Maximum atomic spin moment, formation energy and volume per atom for a set of crystals that contain manganese

Each row is one of 9 crystals that contain manganese. The columns give the maximum atomic spin moment, formation energy and volume per atom. These are calculated values, obtained with PBE+U in VASP 6.6.1.

| crystal | structure | max. spin moment of an atom (μB) | formation energy (eV/atom) | volume per atom (Å³) |
|---|---|---|---|---|
| BaMnF4 | Cmc2_1 | 4.66 | −3.591 | 16.65 |
| SrMnOF4 | Fdd2 | 2.87 | −2.999 | 13.67 |
| KNaMn2F7 | Imma | 4.58 | −2.952 | 15.03 |
| Rb2Nb4Mn2O13 | C2/m | 4.60 | −2.787 | 15.37 |
| RbMnP3O9 | R3 | 4.66 | −2.661 | 17.03 |
| CaMn4BiO7 | C2 | 4.48 | −2.016 | 14.43 |
| KNa7Mn2O6 | C2/m | 4.44 | −1.581 | 16.98 |
| K2MnCo2O4 | Cc | 4.52 | −1.530 | 15.36 |
| Mn4CdNi3O12 | Im-3 | 3.06 | −1.519 | 9.84 |

The largest volume per atom belongs to RbMnP3O9 (17.03 Å³). The smallest volume per atom belongs to Mn4CdNi3O12 (9.84 Å³). The table shows a trend. Where the maximum atomic spin moment is larger, the volume per atom is mostly larger. Compare KNaMn2F7 and KNa7Mn2O6. KNaMn2F7 has the larger maximum atomic spin moment, 4.58 μB against 4.44 μB. But its volume per atom is smaller, 15.03 Å³ against 16.98 Å³.